Maximum shift of a host atom and outward shift of the neighbours of point defects in crystals that contain oxygen

The maximum shift of a host atom and outward shift of the neighbours shown for these 11 point defects in crystals that contain oxygen are calculated values, obtained with PBE in Quantum ESPRESSO 7.5.

```
crystal     crystal structure                                                                 defect  max. shift of a host atom (Å)  mean outward shift of neighbours (Å)
MgZn3Cd2O6               C222                      Mg-on-Zn antisite (site 2 of 2), cell of 24 atoms                          0.017                                 −0.01
ZrHf3O8                  Amm2                      Zr-on-Hf antisite (site 2 of 2), cell of 24 atoms                          0.019                                  0.02
Ba3SrO4                 Pm-3m                             O vacancy (next to 6 Ba), cell of 31 atoms                          0.096                                  0.10
ScNbO4                 Pmc2_1                              O vacancy (site 2 of 4), cell of 23 atoms                          0.147                                  0.08
HfTiO4                     Pc                                    Hf-on-Ti antisite, cell of 24 atoms                          0.150                                  0.08
SiSn3O8                  Cmmm                             Sn vacancy (site 2 of 2), cell of 23 atoms                          0.198                                  0.11
Al2O3                    R-3c                                           Al vacancy, cell of 39 atoms                          0.231                                  0.16
MnGeO3                    R3c                                           Mn vacancy, cell of 39 atoms                          0.247                                  0.08
SrSb2O6                 P-31m                                           Sb vacancy, cell of 26 atoms                          0.260                                  0.19
MnSiO4                   Cmmm                    O vacancy (next to 1 Mn and 2 Si), cell of 35 atoms                          0.360                                  0.19
MgZnO2                 Pmn2_1  Mg vacancy, +0.8% biaxial strain in the (001) plane, cell of 31 atoms                          0.448                                  0.28
```

In most rows, outward shift of the neighbours and maximum shift of a host atom move together: a larger outward shift of the neighbours usually comes with a larger maximum shift of a host atom. The O vacancy in Ba3SrO4 and the Hf-on-Ti antisite in HfTiO4 do not fit the pattern. The outward shift of the neighbours of the O vacancy in Ba3SrO4, 0.10 Å, is larger than that of the Hf-on-Ti antisite in HfTiO4, 0.08 Å, but its maximum shift of a host atom is smaller: 0.096 Å versus 0.150 Å. The same holds for the Sn vacancy in SiSn3O8 compared with the Mn vacancy in MnGeO3. Although the Sn vacancy in SiSn3O8 has a larger outward shift of the neighbours (0.11 Å versus 0.08 Å), its maximum shift of a host atom of 0.198 Å is smaller than the value of 0.247 Å for the Mn vacancy in MnGeO3.